Calculations with SCAN, performed in VASP 6.6.1, provide the effective electron mass and minimum direct gap of the 7 crystals that contain oxygen tabulated below. The underlying structures are those obtained from an earlier relaxation with PBE+D3(BJ). Mean atomic masses are also listed. They follow from the formula of each crystal rather than from the calculations.

```
crystal        electron mass (mₑ)  minimum direct gap (eV)  mean atomic mass (u)
ZnSnO2 (P4mm)               0.533                      2.0                    54
MgSnO2 (P4mm)               0.503                      2.3                    44
SnO (Cmc2_1)                0.278                      1.8                    67
CdSnO2 (P4mm)               0.376                      1.3                    66
SiCO4 (Cmmm)                0.553                      2.9                    17
MgSnO2 (Amm2)               0.244                      1.5                    44
MgPbO2 (Amm2)               0.419                      1.4                    66
```

In general, the minimum direct gap is larger where the effective electron mass is larger. The trend does not hold for all pairs. The effective electron mass of CdSnO2 is larger than that of MgSnO2 (Amm2) (0.376 mₑ against 0.244 mₑ), but its minimum direct gap is smaller (1.3 eV against 1.5 eV). The largest minimum direct gap in the table belongs to SiCO4 (2.9 eV), whereas the smallest minimum direct gap is found for CdSnO2 (1.3 eV).